**Calculated product of resistivity and mean free path and lattice parameter c for crystals of the CdI2 type**

For 12 crystals of the CdI2 type, product of resistivity and mean free path and lattice parameter c were computed with PBEsol, using the unnamed code, and are collected below.

```
crystal  resistivity × mean free path (×10⁻¹⁶ Ω m²)   c (Å)
NbRe2                                         5.493  2.7327
TaW2                                          8.597  2.7650
Ti2N                                          7.709  4.7459
Ag2H                                         14.545  4.9007
SrSi2                                        29.120  5.0242
Hf2N                                         10.263  5.1295
Zr2N                                          9.201  5.2151
Na2F                                         28.189  5.8984
Al2Pt                                        10.703  6.1955
RhRu2                                         4.301  6.5398
CuPt2                                         5.500  6.5647
NbTe2                                        15.334  6.7072
```

At the top of the range sits SrSi2, with a product of resistivity and mean free path of 29.120 ×10⁻¹⁶ Ω m². RhRu2 is at the bottom with 4.301 ×10⁻¹⁶ Ω m². Plotted against each other, product of resistivity and mean free path and lattice parameter c scatter without a clear trend in this set. For Ti2N 7.709 ×10⁻¹⁶ Ω m², Zr2N 9.201 ×10⁻¹⁶ Ω m², Hf2N 10.263 ×10⁻¹⁶ Ω m², where only one element changes down a group, the product of resistivity and mean free path rises steadily.